### The formation energy and density of some crystals that contain phosphorus

We calculated the formation energy and density of 18 crystals that contain phosphorus with PBE. The calculations were run in VASP. The results are in the table. Unlike the other columns, the mean atomic mass is not calculated. It is taken from the formula.

\begin{tabular}{lrrr}
\hline
crystal & mean atomic mass (u) & formation energy (eV/atom) & density (g/cm³) \\
\hline
Cd2Pt10AsP (I4/mmm) & 162.97 & -0.29 & 16.46 \\
WP (WC type) & 107.41 & -0.41 & 12.17 \\
In3As2P (Imm2) & 87.55 & -0.24 & 5.09 \\
AlGa3P4 (P-43m) & 45.01 & -0.47 & 3.58 \\
InBAsP (P-4m2) & 57.88 & 0.12 & 4.96 \\
GaSb7As4P4 (Pmm2) & 84.10 & 0.05 & 5.66 \\
Ca2Li2AsP (Pmm2) & 33.32 & -0.91 & 2.65 \\
Na2Re2AsP (P4mm) & 87.38 & -0.14 & 7.67 \\
CoNi2Cu3P3 (Amm2) & 51.10 & -0.26 & 7.13 \\
In3B3As2P4 (Cm) & 54.22 & 0.14 & 4.62 \\
Al2SbP (Pmn2\_1) & 51.67 & -0.35 & 3.42 \\
Ga4Sb3P (Amm2) & 84.39 & -0.17 & 5.07 \\
MgCoPCl (I-4m2) & 37.42 & -0.40 & 3.43 \\
Sr2NbPO6 (P4/mmm) & 39.51 & -2.41 & 5.09 \\
AlGaBP3 (Pm) & 33.41 & -0.29 & 3.16 \\
AlIn4BAs5P (Cm) & 75.22 & -0.11 & 4.98 \\
GaIn5SbAs4P (Pm) & 91.35 & -0.20 & 5.20 \\
Ti2InNi2P (R3m) & 59.82 & -0.53 & 6.32 \\
\hline
\end{tabular}

Crystals with a higher density mostly have a higher mean atomic mass as well. This is a trend, not a strict rule. An exception is CoNi2Cu3P3. Its density is higher than that of Ga4Sb3P, at 7.13 g/cm³ against 5.07 g/cm³. Its mean atomic mass is lower, though, at 51.10 u against 84.39 u. The atoms of Ga4Sb3P are heavier than those of CoNi2Cu3P3. Still, Ga4Sb3P has the lower density. This is because each atom takes more space, 27.624 Å³ against 11.899 Å³.